Below are calculated volume per atom, maximum atomic spin moment and formation energy for 12 crystals that contain nickel. The values come from PBE calculations run in VASP. The column for mean atomic mass is derived from the formula alone.

\begin{tabular}{lrrrrr}
\hline
crystal & structure & volume per atom (Å³) & max. spin moment of an atom (μB) & formation energy (eV/atom) & mean atomic mass (u) \\
\hline
NaLiNi4O6 & P-3m1 & 9.3 & 1.17 & -1.014 & 30.1 \\
ZrNi3C4 & P6\_3/m & 9.3 & 0.00 & 0.516 & 39.4 \\
Ni2Cu3 & Immm & 11.5 & 0.20 & 0.016 & 61.6 \\
Mn6Ni5Pt & P2/m & 12.9 & 3.63 & -0.091 & 68.2 \\
Fe2CoNi5Pt8 & I-42m & 13.6 & 2.99 & -0.116 & 126.5 \\
Li5Ni9As7 & P-6 & 13.7 & 0.00 & -0.479 & 51.8 \\
Ti2Ta2Ni2B & I-4m2 & 14.1 & 0.00 & -0.338 & 83.7 \\
Al2Ga3Ni2Pd11 & C2/m & 14.5 & 0.00 & -0.538 & 86.2 \\
Y6Ni12Au4Pt & Im-3m & 16.6 & 0.00 & -0.488 & 96.6 \\
SrIn3Ni2Ag6 & P6/mmm & 21.2 & 0.00 & -0.031 & 99.7 \\
Co3NiSb12 & R-3 & 23.9 & 0.00 & -0.174 & 106.0 \\
BaNiSn4 & Pnma & 28.6 & 0.00 & -0.297 & 111.8 \\
\hline
\end{tabular}

The mean atomic mass follows the volume per atom in most cases: a larger volume per atom, a higher mean atomic mass. Y6Ni12Au4Pt has a larger volume per atom than Fe2CoNi5Pt8, 16.6 Å³ against 13.6 Å³, but a lower mean atomic mass, 96.6 u against 126.5 u. This runs against the trend. A similar volume per atom does not imply a similar mean atomic mass: Fe2CoNi5Pt8 has 13.6 Å³ and 126.5 u, Li5Ni9As7 has 13.7 Å³ and 51.8 u.